Maximum atomic spin moment, volume per atom and band gap on the k-point mesh of crystals of space group Fm-3m that contain oxygen

We ran PBE+U calculations in VASP 6.6.1 for 8 crystals of space group Fm-3m that contain oxygen, and the table gives their maximum atomic spin moment, volume per atom and band gap on the k-point mesh. Gaps under 0.1 eV are given as zero. The mean atomic mass is not a result of the calculations. It follows directly from the formula. Keep in mind that these calculations say nothing about whether every crystal here can actually be made. Some exist only on paper.

| crystal | mean atomic mass (u) | max. spin moment of an atom (μB) | volume per atom (Å³) | gap on the k-point mesh (eV) |
|---|---|---|---|---|
| Sr2NbNiO6 | 42.3 | 1.5 | 12.7 | 0.0 |
| Ba2NiSeO6 | 50.8 | 1.8 | 12.9 | 0.0 |
| Sr2VWO6 | 50.6 | 2.5 | 13.2 | 0.9 |
| Ba2FeMoO6 | 52.2 | 4.2 | 13.4 | 0.0 |
| Ba2MnReO6 | 61.2 | 4.6 | 14.1 | 0.0 |
| Ti3MnO4F6 | 26.9 | 4.7 | 9.8 | 2.6 |
| Eu2HfTiO6 | 62.6 | 6.7 | 13.2 | 0.9 |
| Sr2GdReO6 | 61.5 | 6.9 | 14.9 | 0.0 |

The volume per atom ranges from 9.8 Å³ for Ti3MnO4F6 up to 14.9 Å³ for Sr2GdReO6. There is a tendency for the volume per atom to be larger in crystals whose mean atomic mass is higher. An exception appears with Eu2HfTiO6 (mean atomic mass 62.6 u, volume per atom 13.2 Å³) and Ba2MnReO6 (mean atomic mass 61.2 u, volume per atom 14.1 Å³): the crystal with the higher mean atomic mass, Eu2HfTiO6, has the smaller volume per atom.